### Crystals with the rock-salt structure that contain selenium, with calculated longitudinal speed of sound and entropy at 298 K

This entry recorded the longitudinal speed of sound and entropy at 298 K of 6 crystals with the rock-salt structure that contain selenium. All values were calculated at the LDA level with VASP 6.6.1.

```
crystal	longitudinal speed of sound (km/s)	entropy at 298 K (J/(K·mol of atoms))
PbSe	3.45	49.15
SnSe	4.02	45.86
BaSe	3.81	44.80
SrSe	4.38	39.68
CaSe	5.15	33.86
ScSe	5.52	33.67
```

The highest longitudinal speed of sound was calculated for ScSe, at 5.52 km/s, and the lowest longitudinal speed of sound for PbSe, at 3.45 km/s. A higher longitudinal speed of sound mostly went together with a lower entropy at 298 K. An exception was SnSe: its longitudinal speed of sound of 4.02 km/s was higher than the 3.81 km/s of BaSe, yet its entropy at 298 K, 45.86 J/(K·mol of atoms), was higher than that of BaSe, 44.80 J/(K·mol of atoms). Where a single element was replaced by the one below it in its group, the longitudinal speed of sound decreased each time (CaSe 5.15 km/s, SrSe 4.38 km/s, BaSe 3.81 km/s).